Calculations with WC in SIESTA supplied the transverse speed of sound and mean nearest-neighbour distance for the 10 crystals with the rock-salt structure listed here.

| crystal | transverse speed of sound (km/s) | mean nearest-neighbour distance (Å) |
|---|---|---|
| ZrC | 5.061 | 2.34 |
| NbN | 3.974 | 2.20 |
| HfC | 3.869 | 2.31 |
| CsH | 1.515 | 3.13 |
| ScN | 6.190 | 2.24 |
| CdS | 2.506 | 2.70 |
| YN | 4.642 | 2.43 |
| PbTe | 1.802 | 3.23 |
| ZrAs | 3.127 | 2.71 |
| NbC | 5.218 | 2.23 |

Broadly speaking, transverse speed of sound and mean nearest-neighbour distance move in opposite directions in this table. The trend fails for ZrC against NbN: ZrC leads in transverse speed of sound (5.061 km/s against 3.974 km/s), but its mean nearest-neighbour distance is larger (2.34 Å against 2.20 Å). The spread in mean nearest-neighbour distance is bounded by NbN, at 2.20 Å, and PbTe, at 3.23 Å.